### On the shear modulus, density, bulk modulus and transverse speed of sound of crystals that contain molybdenum

Calculations with MACE-MPA-0 in MACE 0.3.16 gave the shear modulus, density, bulk modulus and transverse speed of sound of 15 crystals that contain molybdenum, which are collected in the table below.

| crystal | structure | shear modulus (GPa) | density (g/cm³) | bulk modulus (GPa) | transverse speed of sound (km/s) |
|---|---|---|---|---|---|
| W2MoN3 | Amm2 | 213.0 | 14.21 | 455 | 3.87 |
| CrMo7N8 | Pmm2 | 203.1 | 8.90 | 403 | 4.78 |
| TaMo2N3 | R32 | 165.7 | 11.18 | 402 | 3.85 |
| CrMo3 | Fm-3m | 107.9 | 9.61 | 303 | 3.35 |
| Ti2Nb2MoC5 | R-3m | 178.0 | 6.77 | 302 | 5.13 |
| TiMoN2 | P4/mmm | 79.7 | 7.29 | 280 | 3.31 |
| AlGaMo6 | Pm-3 | 105.1 | 9.08 | 272 | 3.40 |
| FeMoB | P-62m | 122.7 | 8.78 | 262 | 3.74 |
| HfMoN2 | P-3m1 | 116.0 | 11.14 | 260 | 3.23 |
| NbCo6Mo | P-6m2 | 107.3 | 9.48 | 233 | 3.36 |
| TiCr2MoN4 | P2/m | 79.0 | 6.96 | 228 | 3.37 |
| TiNi3Ru3Mo | P4mm | 91.1 | 9.77 | 217 | 3.05 |
| Re3MoO12 | Pmmm | 108.8 | 6.37 | 206 | 4.13 |
| MoTe3O12 | Im-3m | 97.3 | 4.99 | 158 | 4.42 |
| MoSn2 | P6_222 | 50.1 | 9.40 | 96 | 2.31 |

Of the crystals in the table, W2MoN3 had the highest shear modulus, at 213.0 GPa, and MoSn2 the lowest, at 50.1 GPa. The bulk modulus and the shear modulus generally rose together: a higher bulk modulus mostly went with a higher shear modulus. One exception was TiMoN2, whose bulk modulus of 280 GPa was higher than the 206 GPa of Re3MoO12, while its shear modulus, 79.7 GPa, was lower than that of Re3MoO12, 108.8 GPa. For CrMo3 and Ti2Nb2MoC5, the bulk modulus was close (303 GPa and 302 GPa), whereas the shear modulus was not: 107.9 GPa for CrMo3 and 178.0 GPa for Ti2Nb2MoC5.